### Computed isotopically pure lattice thermal conductivity at 300 K, shear modulus, lattice parameter a and band gap for crystals of space group P-4m2

For 7 crystals of space group P-4m2, the isotopically pure lattice thermal conductivity at 300 K, shear modulus, lattice parameter a and band gap come from calculations with PBEsol in the unnamed code. The table collects them.

| crystal | lattice thermal conductivity at 300 K, single isotopes (W/(m K)) | shear modulus (GPa) | a (Å) | band gap (eV) |
|---|---|---|---|---|
| Zn3CdO4 | 15.79 | 30.8 | 3.28 | 0.186 |
| CuInS2 | 13.13 | 26.5 | 3.90 | 0.000 |
| Al3AsP2 | 37.60 | 43.5 | 3.92 | 1.205 |
| InCuSe2 | 8.54 | 22.5 | 4.10 | 0.000 |
| In3AsP2 | 26.46 | 30.3 | 4.21 | 0.216 |
| Al2GaInSb4 | 15.08 | 27.0 | 4.41 | 0.465 |
| Hg4Te3Se | 1.05 | 13.8 | 4.55 | 0.000 |

Crystals with a higher isotopically pure lattice thermal conductivity at 300 K mostly have a higher shear modulus as well. In3AsP2 and Zn3CdO4 go against this. In3AsP2 has a higher isotopically pure lattice thermal conductivity at 300 K (26.46 W/(m K) against 15.79 W/(m K)), yet its shear modulus is lower (30.3 GPa against 30.8 GPa).

Band gaps from PBEsol are usually smaller than measured ones.